The table below collects the calculated density, formation energy and net spin moment per atom of 12 crystals that contain manganese, obtained with PBEsol in VASP.

\begin{tabular}{lrrr}
\hline
crystal & density (g/cm³) & formation energy (eV/atom) & net moment per atom (μB) \\
\hline
Mn2BiAs (P-6m2) & 9.016 & 0.08 & 1.48 \\
Mn3Ga (I4/mmm) & 8.148 & -0.10 & 0.40 \\
Ti4V4Mn4FeCo3 (I4mm) & 7.345 & -0.33 & 0.10 \\
MnS2 (Fd-3m) & 3.880 & -0.59 & 0.94 \\
MnSeO4 (Cmcm) & 4.202 & -0.97 & 0.83 \\
SrMnCO2 (P4/mmm) & 5.459 & -1.05 & 0.28 \\
MnSbO3 (P6\_3/mmc) & 5.860 & -1.36 & 0.80 \\
TiMnCo2O6 (R3) & 5.544 & -1.81 & 0.30 \\
VMnO3 (R3c) & 5.121 & -2.01 & 1.19 \\
LiMnPO4 (P-42c) & 2.982 & -2.15 & 0.71 \\
Ti2MnO4 (spinel) & 4.701 & -2.56 & 0.53 \\
Li2MnF4 (Cmmm) & 3.071 & -2.64 & 0.71 \\
\hline
\end{tabular}

Broadly, the formation energy and the density move in the same direction: the higher the one, the higher the other, with some exceptions. For MnS2, the formation energy of −0.59 eV/atom exceeds the −1.81 eV/atom of TiMnCo2O6, yet its density is lower, 3.880 g/cm³ against 5.544 g/cm³, contrary to the trend. In the comparison of MnSeO4 with MnSbO3, the tendency is also broken. Here MnSeO4 shows the higher formation energy, −0.97 eV/atom as opposed to −1.36 eV/atom, but a density of 4.202 g/cm³ that is lower than the 5.860 g/cm³ of MnSbO3. Across the table, the density is highest for Mn2BiAs (9.016 g/cm³) and lowest for LiMnPO4 (2.982 g/cm³).